### Calculated surface energy and mean nearest-neighbour distance for films with (110) faces

The table below lists the surface energy and mean nearest-neighbour distance of 12 films with (110) faces, all calculated with SevenNet-l3i5 in SevenNet.

```
crystal           crystal structure    film  surface energy (J/m²)  mean nearest-neighbour distance (Å)
FeNi3B2(110)                   Fmm2   5.4 Å                    2.5                               2.0178
NbC(110)                zinc blende   3.4 Å                    1.8                               2.0203
MnCo2Si(110)                Heusler   5.9 Å                    1.8                               2.3893
TiAlNiRu(110)                  P4mm   8.6 Å                    1.6                               2.5000
WSiGe(110)                     I4mm   9.2 Å                    1.6                               2.5710
Al2Ga2PN3(110)                 Fmm2   9.5 Å                    1.3                               1.9219
Al2Au(110)             antifluorite   4.3 Å                    1.1                               2.5831
ScCu(110)                 CsCl type  18.5 Å                    0.9                               2.6961
YPt2Ge2(110)                 P4/nmm   6.3 Å                    0.9                               2.6048
ZnO(110)                zinc blende   8.0 Å                    0.9                               1.9487
MgZnCd2S2O2(110)               Amm2   3.5 Å                    0.4                               2.0394
CaSO4(110)                    F-43m   6.0 Å                    0.2                               1.6056
```

The largest mean nearest-neighbour distance in the table belongs to ScCu(110), at 2.6961 Å, while CaSO4(110) has the smallest, at 1.6056 Å. No consistent trend links the surface energy to the mean nearest-neighbour distance in these data.